Using CHGNet 0.3.0 in the chgnet package, we computed the density and volume per atom of 17 crystals that contain lanthanum. The table summarizes what came out. Note for newcomers: the mean atomic mass column comes from the chemical formula, not from the calculations.

| crystal | density (g/cm³) | mean atomic mass (u) | volume per atom (Å³) |
|---|---|---|---|
| K2La2Ti3O10 (I4/mmm) | 4.77 | 38.80 | 13.514 |
| NaLaZr2O6 (Pmma) | 5.26 | 44.03 | 13.890 |
| LaTiNO2 (Pmma) | 6.21 | 46.56 | 12.439 |
| NaLaO2 (I4_1/amd) | 4.86 | 48.47 | 16.562 |
| LaNbO4 (C2/c) | 5.69 | 49.30 | 14.386 |
| LaGdV2O6 (P4/mmm) | 6.78 | 49.40 | 12.104 |
| LaAl2BiO6 (I-42m) | 7.44 | 49.78 | 11.111 |
| LaNiBN (P4/nmm) | 7.08 | 55.60 | 13.048 |
| LaFePO (P4/nmm) | 6.00 | 60.43 | 16.723 |
| La2FeBiO6 (R-3) | 7.16 | 63.86 | 14.814 |
| La2PdO4 (I4/mmm) | 7.02 | 64.03 | 15.147 |
| NaLaZn2Cd2P4 (Pm) | 4.87 | 64.14 | 21.849 |
| LaLu2YO6 (Pm) | 7.96 | 67.38 | 14.050 |
| LaRu2P2 (I4/mmm) | 7.49 | 80.60 | 17.869 |
| LaGa2 (P6/mmm) | 6.49 | 92.79 | 23.758 |
| LaPt2Si2 (P4/nmm) | 10.49 | 117.05 | 18.524 |
| LaSb (rock salt) | 6.22 | 130.34 | 34.797 |

In most rows, a larger volume per atom is paired with a higher mean atomic mass. Treat this as a tendency, not a rule. When NaLaZr2O6 and LaAl2BiO6 are compared, the tendency is reversed: NaLaZr2O6 has the larger volume per atom, 13.890 Å³ against 11.111 Å³, yet its mean atomic mass is lower, 44.03 u against 49.78 u. The mean volume per atom is 14.067 Å³ among the 11 crystals that contain oxygen and 21.641 Å³ among those that do not.